## Point defects in crystals that contain tellurium: calculated distance to the site's neighbours and change in volume per atom

For 10 point defects in crystals that contain tellurium, the table shows the distance to the site's neighbours and change in volume per atom. These were obtained from CHGNet 0.3.0 calculations in the chgnet package.

| crystal | crystal structure | defect | mean distance to neighbours (Å) | change in volume (%) |
|---|---|---|---|---|
| BeTe | zinc blende | 6.25% S | 2.192 | -2.664 |
| CdTe | wurtzite | P-doped, cell of 36 atoms | 2.544 | -2.036 |
| Cd5Te4S | R3m | As-doped, cell of 30 atoms | 2.633 | -1.345 |
| MgCd3Te4 | R3m | 6.25% As | 2.642 | -1.293 |
| Mg3Cd5Te8 | Amm2 | Au-doped, cell of 32 atoms | 2.777 | -0.814 |
| MgTe | wurtzite | Sb-doped, cell of 36 atoms | 2.736 | -0.108 |
| K2Te | Immm | Bi-doped, +1% biaxial strain in the (110) plane, cell of 24 atoms | 3.733 | 0.782 |
| Cd4TeSe3 | P3m1 | 8.33% Sb | 2.790 | 1.156 |
| Ba2TeS | R-3m | 25% As, −0.75% biaxial strain in the (0001) plane | 3.292 | 1.798 |
| B2Te5 | I4/m | Zn-doped, cell of 28 atoms | 2.637 | 3.778 |

Of all crystals in the table, Zn-doped B2Te5 has the largest change in volume per atom, at 3.778 %. The smallest change in volume per atom belongs to BeTe with 6.25% S, at -2.664 %. The change in volume per atom and the distance to the site's neighbours tend to rise together. Where the change in volume per atom is larger, the distance to the site's neighbours is mostly larger too. Zn-doped B2Te5 and Au-doped Mg3Cd5Te8 go against this tendency. The change in volume per atom of Zn-doped B2Te5 is larger, 3.778 % against -0.814 %. Yet its distance to the site's neighbours is smaller, 2.637 Å against 2.777 Å.